# Calculated maximum atomic spin moments of crystals that contain nickel

Here we consider 18 crystals that contain nickel and report their maximum atomic spin moments, which were calculated at the LAK level with VASP. The crystal structures entering these calculations had been relaxed with r2SCAN in a prior step. Unlike the other columns, the mean atomic mass is fixed by the formula and needs no calculation.

| crystal | structure | mean atomic mass (u) | max. spin moment of an atom (μB) |
|---|---|---|---|
| MgFe4NiO8 | R3m | 31.03 | 4.2 |
| Mn4In5Ni | P4/mmm | 85.25 | 4.0 |
| MnFeNi3Pd3 | P4mm | 75.77 | 3.9 |
| Cr3NiSb4 | P-3m1 | 87.72 | 3.5 |
| FeCoNi3Pd3 | P4mm | 76.26 | 3.4 |
| Cr3NiAs4 | P-3m1 | 64.30 | 3.3 |
| FeNiPt2 | P3m1 | 126.17 | 3.2 |
| FeCoNi2B2 | Fmm2 | 42.30 | 2.8 |
| FeNiB | Fmmm | 41.78 | 2.5 |
| CoNiPt2 | P3m1 | 126.95 | 2.1 |
| Co6NiAg | P-6m2 | 65.02 | 2.0 |
| RbNiF3 | cubic perovskite | 40.23 | 1.7 |
| Ni4WMo3O16 | C2 | 40.10 | 1.7 |
| CoNiB | Fmmm | 42.81 | 1.6 |
| Mg3NiO4 | Pm-3m | 24.45 | 1.5 |
| NiPd3 | C2/c | 94.49 | 1.2 |
| NiPt2Rh | P3m1 | 137.94 | 1.2 |
| NiAg9 | P-6m2 | 102.95 | 0.7 |

The maximum atomic spin moment does not follow the mean atomic mass in any recognizable way across these crystals.